Crystals that contain scandium, mean nearest-neighbour distance and formation energy

I ran MACE-MPA-0 calculations in MACE for 16 crystals that contain scandium, and the table collects their mean nearest-neighbour distance and formation energy.

| crystal | mean nearest-neighbour distance (Å) | formation energy (eV/atom) |
|---|---|---|
| ScCrC2 (P6_3/mmc) | 1.87 | -0.4232 |
| ScNbIr6B (F-43m) | 2.25 | -0.6648 |
| ScAlGa2N4 (P2/m) | 2.11 | -0.7693 |
| Sc2AlN3 (C2/c) | 2.14 | -1.6270 |
| LaY2ScO6 (R3) | 2.20 | -3.6289 |
| SrCaScIrO6 (F-43m) | 2.15 | -2.4890 |
| ScTiAl2O6 (R3) | 1.91 | -3.1889 |
| Sc4BN5 (R-3m) | 2.17 | -1.2512 |
| Sc2AlGa3P5N (P31m) | 2.26 | -0.5235 |
| ScAlO3 (R3) | 1.95 | -3.3486 |
| ScV4N5 (P4/mmm) | 1.85 | -0.6287 |
| Sc2Ga2P3N (I4/mmm) | 2.31 | -0.6833 |
| La2ScTiO6 (P4/mmm) | 2.15 | -3.4274 |
| Sc2AlGaS5O (Cm) | 2.26 | -1.5524 |
| ScGaInN3 (Cm) | 2.05 | -0.6912 |
| ScAsO4 (I4_1/amd) | 1.80 | -2.3962 |

Mean nearest-neighbour distance ranges from 1.80 Å for ScAsO4 up to 2.31 Å for Sc2Ga2P3N. I looked for a link between mean nearest-neighbour distance and formation energy here and did not find a clear one. Sc4BN5 and La2ScTiO6 are close in mean nearest-neighbour distance, at 2.17 Å and 2.15 Å, yet their formation energies are -1.2512 eV/atom and -3.4274 eV/atom.